Calculated mean nearest-neighbour distance, surface energy, band gap and electron affinity for films with (001) faces that contain selenium

The table listed the mean nearest-neighbour distance, surface energy, band gap and electron affinity of 8 films with (001) faces that contain selenium, calculated with PBE in GPAW 26.7.0.

```
crystal       crystal structure    film  mean nearest-neighbour distance (Å)  surface energy (J/m²)  band gap (eV)  electron affinity (eV)
KNaSe(001)                 Pnma   8.8 Å                                 2.97                  0.296           1.77                     1.6
BaSe(001)             rock salt  13.3 Å                                 3.28                  0.284           1.94                     2.3
CaSe(001)             rock salt  11.9 Å                                 2.95                  0.365           2.25                     2.6
CsBSe3(001)              P2_1/c  12.2 Å                                 2.37                  0.225           1.56                     2.9
PbSe(001)             rock salt  12.4 Å                                 2.88                  0.151           1.00                     3.5
Na3PSe4(001)            P-42_1c  11.2 Å                                 2.52                  0.226           1.52                     3.9
Bi2Se3(001)                Pnma  22.9 Å                                 2.77                  0.190           0.99                     4.4
PtSnSe(001)               P2_13   9.5 Å                                 2.52                  0.731           0.43                     4.6
```

The largest band gap was calculated for CaSe(001), at 2.25 eV, and the smallest band gap for PtSnSe(001), at 0.43 eV. Crystals with a larger band gap tended to have a smaller electron affinity. The tendency did not hold for CaSe(001) and KNaSe(001). With a larger band gap (2.25 eV against 1.77 eV), CaSe(001) nevertheless had the larger electron affinity of the two (2.6 eV against 1.6 eV).